Calculated with r2SCAN+rVV10 in VASP: ionisation energy, minimum direct gap and electron affinity of 13 sheets that contain tellurium. Structures come from an earlier relaxation with rev-vdW-DF2.

```
crystal,form,ionisation energy (eV),minimum direct gap (eV),electron affinity (eV)
GeSnBi4Te8,2 layers,5.06,0.75,4.3
SnSb2Te4,single layer,5.01,0.84,4.2
PbBi2Te4,"parallel, Te over Bi",5.31,0.99,4.3
Sn2TeSe,single layer,4.26,0.86,3.4
PbSb2Te4,single layer,5.26,1.19,4.3
MoTe2,"turned 180°, Te over Te",5.05,1.22,3.9
SnBiSbTe4,2 layers,4.88,0.56,4.3
WMoTe4,single layer,4.94,1.20,3.7
WTe2,2 layers,4.80,1.16,3.7
FePTe3,single layer,5.13,0.51,4.8
WTeSe,2 layers,4.95,1.21,3.8
Sb4Te5Se,single layer,5.09,1.00,4.3
Sn2BiSb3Te8,single layer,5.03,0.91,4.2
```

Of all entries, PbBi2Te4 shows the highest ionisation energy (5.31 eV) and Sn2TeSe the lowest (4.26 eV). Crystals with a higher ionisation energy mostly have a larger electron affinity as well.

Against the trend, MoTe2 has a higher ionisation energy than SnBiSbTe4, 5.05 eV against 4.88 eV, and an electron affinity that is smaller, 3.9 eV against 4.3 eV. Mean ionisation energy: 4.77 eV for the 3 crystals that contain selenium, 5.05 eV for the others.